The values of band gap and maximum zone-centre phonon frequency without LO shift shown here for 13 crystals that contain silicon were obtained from calculations with PBE, run in ABINIT 10.8.3. The mean atomic mass in the table comes from the formula of each crystal rather than from the calculations.

| crystal | band gap (eV) | mean atomic mass (u) | max. phonon at Γ, no LO shift (cm⁻¹) |
|---|---|---|---|
| K2SiF6 (Fm-3m) | 7.24 | 24.47 | 696.20 |
| SiO2 (P3_121) | 5.71 | 20.03 | 1132.34 |
| Tl2SiF6 (Fm-3m) | 5.02 | 61.20 | 677.12 |
| SiC7 (P-43m) | 2.69 | 14.02 | 1211.59 |
| MgSiN2 (R3m) | 1.45 | 20.10 | 1032.21 |
| SiC (zinc blende) | 1.38 | 20.05 | 776.85 |
| ZnSiN2 (P3m1) | 0.65 | 30.37 | 988.61 |
| RuSi (P2_13) | 0.23 | 64.58 | 431.21 |
| RhSi (P2_13) | 0.00 | 65.50 | 344.25 |
| SrSi2 (P4_132) | 0.00 | 47.93 | 402.16 |
| CaSi2 (P4_132) | 0.00 | 32.08 | 444.30 |
| BaSi2 (P4_132) | 0.00 | 64.50 | 345.63 |
| RuSi (CsCl type) | 0.00 | 64.58 | 222.36 |

As a rule, though not without exceptions, the mean atomic mass is lower for crystals whose maximum zone-centre phonon frequency without LO shift is higher. A departure from this pattern is seen for RuSi (P2_13) and BaSi2. Their maximum zone-centre phonon frequencies without LO shift are 431.21 cm⁻¹ and 345.63 cm⁻¹, so RuSi (P2_13) has the higher maximum zone-centre phonon frequency without LO shift, but the mean atomic masses are 64.58 u and 64.50 u, so the mean atomic mass of RuSi (P2_13) is higher.